# Table of density, band gap and volume per atom for crystals that contain gallium

In the table, 9 crystals that contain gallium are given with their density, band gap and volume per atom, which were obtained from r2SCAN+D3(BJ)-ATM calculations in the unnamed code. No calculation is needed for the mean atomic mass, which is given by the formula.

```
crystal         structure  mean atomic mass (u)  density (g/cm³)  band gap (eV)  volume per atom (Å³)
Sc2AlGaO6              Cm                    28             4.31            3.5                  10.9
YV2GaO8               I-4                    32             5.02            2.3                  10.7
Al5GaP6              P31m                    33             2.66            2.0                  20.3
GaCuS2              I-42d                    49             4.46            1.3                  18.4
Ga3As2N             I-4m2                    62             5.68            0.0                  18.2
Ga2CuPSe2           I-4m2                    65             5.16            0.6                  21.0
Ga2SbP                R3m                    73             5.03            0.0                  24.1
Ga5In3Te2Se2S4       P3m1                    77             4.86            0.0                  26.3
GaInTe3               R32                   113             6.30            0.0                  29.9
```

In general, the mean atomic mass is lower where the band gap is larger. An exception is found for Ga2CuPSe2 and Ga3As2N: the band gap of Ga2CuPSe2 is larger (0.6 eV against 0.0 eV), yet its mean atomic mass is higher (65 u against 62 u).